For 9 crystals of space group P6_3/m, the formation energy, mean nearest-neighbour distance and density were calculated with SevenNet-l3i5, using SevenNet, and the results are collected in the following table. It should be kept in mind that the mean atomic mass is determined by the formula, not by the calculations.

\begin{tabular}{lrrrr}
\hline
crystal & mean atomic mass (u) & formation energy (eV/atom) & mean nearest-neighbour distance (Å) & density (g/cm³) \\
\hline
Si3N4 & 20.04 & -1.1366 & 1.74 & 3.14 \\
Sb3S4 & 70.50 & -0.1120 & 2.66 & 4.48 \\
Nb3S4 & 58.14 & -1.1105 & 2.49 & 4.88 \\
Ti3Se4 & 65.64 & -1.2351 & 2.56 & 5.00 \\
Ge3N4 & 39.13 & -0.0942 & 1.85 & 5.12 \\
Sn3N4 & 58.88 & 0.2610 & 2.06 & 5.63 \\
Nb3Te4 & 112.73 & -0.4727 & 2.82 & 7.07 \\
TlMo3Te3 & 125.00 & -0.3263 & 2.88 & 7.62 \\
Ta3S4 & 95.87 & -1.0521 & 2.48 & 8.28 \\
\hline
\end{tabular}

A larger mean nearest-neighbour distance is, for the most part, accompanied by a higher mean atomic mass. Ti3Se4 departs from this trend. Its mean nearest-neighbour distance is larger than that of Ta3S4 (2.56 Å against 2.48 Å), yet its mean atomic mass is lower (65.64 u against 95.87 u). A regular increase in the mean nearest-neighbour distance is seen when a single element is replaced by heavier members of its group: Si3N4 1.74 Å, Ge3N4 1.85 Å, Sn3N4 2.06 Å. Within this set, the largest mean nearest-neighbour distance belongs to TlMo3Te3 (2.88 Å), while the smallest mean nearest-neighbour distance is found for Si3N4 (1.74 Å).